Calculated ionisation energy and minimum direct gap of films that contain gallium

For each of 10 films that contain gallium, the table gives the ionisation energy and minimum direct gap as calculated with HSEsol in VASP. The geometries were taken from a prior relaxation with PBE.

```
crystal	crystal structure	film	ionisation energy (eV)	minimum direct gap (eV)
GaInSb2(11-20)	R3m	9.1 Å	5.0	1.299
Ga4BiSbP2(11-20)	–	8 Å, Bi at the surface	5.0	1.672
ScAlGaN3(010)	Imm2	4.4 Å	5.1	3.002
AlGa2Sb3(100)	Imm2	8.8 Å	5.1	1.417
AlGaSbAs(11-20)	P3m1	8.4 Å	5.4	2.016
AlGa2As3(100)	I-4m2	10.2 Å	5.5	1.861
Ga4InAs5(100)	Imm2	4.1 Å	5.7	2.238
GaCuSe2(110)	I-42d	12.0 Å	5.9	1.754
AlGaPN(11-20)	R3m	3.5 Å	6.5	3.632
MgAlGaO4(11-20)	R3m	7.9 Å	7.0	3.918
```

Crystals with a higher ionisation energy tend to have a larger minimum direct gap. Counter to this, GaCuSe2(110) combines a higher ionisation energy than ScAlGaN3(010) (5.9 eV against 5.1 eV) with a smaller minimum direct gap (1.754 eV against 3.002 eV).